For this exercise, the volume per atom, band gap and density of 9 crystals of space group Cmmm that contain oxygen were calculated with HSE06, using VASP, and collected in the table below. The column for mean atomic mass did not come from the calculations. It was worked out from the formula.

| crystal | volume per atom (Å³) | band gap (eV) | mean atomic mass (u) | density (g/cm³) |
|---|---|---|---|---|
| Zn2PbO4 | 12.588 | 1.5 | 57.42 | 7.58 |
| Ba4TiRuO8 | 15.256 | 1.7 | 59.02 | 6.42 |
| Zn2SnO4 | 11.798 | 2.5 | 44.78 | 6.30 |
| Zn2GeO4 | 10.473 | 2.9 | 38.20 | 6.06 |
| ZrTi2SiO8 | 10.209 | 3.5 | 28.59 | 4.65 |
| KTaO3 | 13.396 | 3.6 | 53.61 | 6.64 |
| ZrTi2GeO8 | 10.653 | 3.6 | 32.30 | 5.03 |
| ZrHfTi2O8 | 11.426 | 3.7 | 41.12 | 5.98 |
| Zn2SiO4 | 9.656 | 3.8 | 31.83 | 5.47 |

As a rule, though not without exceptions, the crystals with the higher mean atomic mass were also those with the larger volume per atom. Comparing Zn2PbO4 with KTaO3 gave a counterexample. The mean atomic mass of Zn2PbO4, 57.42 u, was higher than that of KTaO3, 53.61 u, whereas its volume per atom, 12.588 Å³, was smaller than the 13.396 Å³ found for KTaO3.

Whether all of these crystals can actually be made was not settled by the calculations, and some of them exist only on paper.